Calculated density, mean nearest-neighbour distance and formation energy for crystals that contain sulfur

Below are the density, mean nearest-neighbour distance and formation energy of 16 crystals that contain sulfur. None of these numbers are measured. They come from SevenNet-0 calculations done in SevenNet 0.13.0. The mean atomic mass column comes from the chemical formula alone, not from the calculations.

| crystal | structure | density (g/cm³) | mean atomic mass (u) | mean nearest-neighbour distance (Å) | formation energy (eV/atom) |
|---|---|---|---|---|---|
| ZnHgS2 | R-3m | 7.11 | 83 | 2.641 | -0.20 |
| Zn3Cd3SeS5 | Pmm2 | 5.54 | 64 | 2.602 | -0.48 |
| BaVS3 | P6_3/mmc | 4.21 | 57 | 2.579 | -1.38 |
| ZnHgTeS | R3m | 6.26 | 106 | 2.571 | -0.31 |
| Zr2HfTiS8 | P-4m2 | 4.61 | 55 | 2.566 | -1.29 |
| ZrHf3S8 | Amm2 | 5.96 | 74 | 2.556 | -1.39 |
| La2TiCuS6 | Fm-3m | 4.75 | 58 | 2.523 | -1.32 |
| CaMnS2 | R3m | 2.49 | 40 | 2.490 | -1.17 |
| WSnSeS3 | Ima2 | 5.61 | 80 | 2.474 | -0.50 |
| Mg3CdS4 | Amm2 | 2.61 | 39 | 2.467 | -1.19 |
| MnZnS2 | R3m | 3.62 | 46 | 2.371 | -0.68 |
| Ni3Bi2S2 | C2/m | 8.45 | 94 | 2.335 | -0.31 |
| Al2In2S5O | C2 | 4.14 | 46 | 2.251 | -0.93 |
| Ti2SN2 | Cmc2_1 | 2.78 | 31 | 1.988 | -1.29 |
| LiCS2 | P2_1/c | 1.98 | 21 | 1.864 | -0.37 |
| CaSO4 | F-43m | 1.46 | 23 | 1.604 | -2.14 |

ZnHgS2 has the largest mean nearest-neighbour distance, at 2.641 Å, while CaSO4 has the smallest, at 1.604 Å. The mean nearest-neighbour distance and the mean atomic mass broadly move together here. A larger mean nearest-neighbour distance usually means a higher mean atomic mass, though not in every case.

The trend does not hold everywhere. Zr2HfTiS8 has a larger mean nearest-neighbour distance than Ni3Bi2S2 (2.566 Å vs. 2.335 Å), and still its mean atomic mass (55 u) is lower than that of Ni3Bi2S2 (94 u). BaVS3 and WSnSeS3 are another exception: BaVS3 has the larger mean nearest-neighbour distance of the two (2.579 Å against 2.474 Å), yet its mean atomic mass is lower, at 57 u compared with 80 u for WSnSeS3. Zn3Cd3SeS5 and ZnHgTeS have nearly the same mean nearest-neighbour distance (2.602 Å and 2.571 Å), but their mean atomic masses differ clearly, at 64 u and 106 u.